### Crystals of space group I4_1md: longitudinal speed of sound and shear modulus

For 9 crystals of space group I4_1md, the longitudinal speed of sound and shear modulus were calculated in VASP 6.6.1 with PBE. The results are tabulated here.

| crystal | longitudinal speed of sound (km/s) | shear modulus (GPa) |
|---|---|---|
| TaN | 6.746 | 251.9 |
| NbN | 8.771 | 232.8 |
| YTaO4 | 6.217 | 67.2 |
| B2TeS2 | 5.960 | 60.1 |
| CaMgHN | 7.620 | 54.6 |
| TaSi | 4.748 | 44.9 |
| Ba2O3 | 3.972 | 22.8 |
| Ba2S3 | 3.471 | 12.5 |
| Ba2Te3 | 2.581 | 9.2 |

Of all entries, TaN shows the highest shear modulus (251.9 GPa) and Ba2Te3 the lowest shear modulus (9.2 GPa). A higher longitudinal speed of sound mostly goes with a higher shear modulus in this table.

CaMgHN runs against this: its longitudinal speed of sound is higher than that of YTaO4 (7.620 km/s against 6.217 km/s), yet its shear modulus is lower (54.6 GPa against 67.2 GPa). Of the listed crystals, 3 contain nitrogen. Their mean shear modulus is 179.8 GPa, against 36.1 GPa for the remainder.